The table below lists the effective electron mass, isotopically pure lattice thermal conductivity at 300 K, formation energy and mean nearest-neighbour distance of 12 crystals that contain tellurium. All values were calculated with r2SCAN in the unnamed code.

| crystal | structure | electron mass (mₑ) | lattice thermal conductivity at 300 K, single isotopes (W/(m K)) | formation energy (eV/atom) | mean nearest-neighbour distance (Å) |
|---|---|---|---|---|---|
| Mg2Zn2TeS3 | P3m1 | 0.207 | 6.44 | -1.09 | 2.433 |
| Zn3TeSeS | Imm2 | 0.143 | 12.63 | -0.76 | 2.446 |
| Zn6Te3Se2S | P3m1 | 0.147 | 7.68 | -0.68 | 2.485 |
| Al4CdAs4Te | R3m | 0.343 | 12.11 | -0.55 | 2.499 |
| ZnBeTe2 | Pmc2_1 | 0.321 | 17.52 | -0.50 | 2.501 |
| Zn2TeSe | I-42d | 0.116 | 11.58 | -0.69 | 2.512 |
| Mg2Cd2TeS3 | R3m | 0.192 | 4.84 | -1.12 | 2.520 |
| Cd5Te2Se2S | R3m | 0.093 | 4.06 | -0.67 | 2.661 |
| ZnAg2GeTe4 | I-4 | 0.062 | 1.54 | -0.22 | 2.667 |
| Zn5Cd2Te7 | R3m | 0.108 | 5.51 | -0.54 | 2.673 |
| Cd4HgTe3Se2 | R3m | 0.053 | 1.66 | -0.54 | 2.734 |
| Cd5Te4Se | R3m | 0.096 | 4.45 | -0.59 | 2.782 |

As a rule, a higher isotopically pure lattice thermal conductivity at 300 K goes with a larger effective electron mass, though the rule need not hold for every pair. Zn3TeSeS and Mg2Zn2TeS3 form an exception. The isotopically pure lattice thermal conductivity at 300 K of Zn3TeSeS (12.63 W/(m K)) is higher than that of Mg2Zn2TeS3 (6.44 W/(m K)). Even so, the effective electron mass of Zn3TeSeS (0.143 mₑ) is smaller than that of Mg2Zn2TeS3 (0.207 mₑ). Among these crystals, Al4CdAs4Te reaches the largest effective electron mass. The crystal with the smallest effective electron mass is Cd4HgTe3Se2. For the 6 crystals that contain selenium, the mean effective electron mass is 0.108 mₑ. It is 0.206 mₑ for all other crystals.

These calculations say nothing about whether every crystal listed can be made. A few exist only on paper.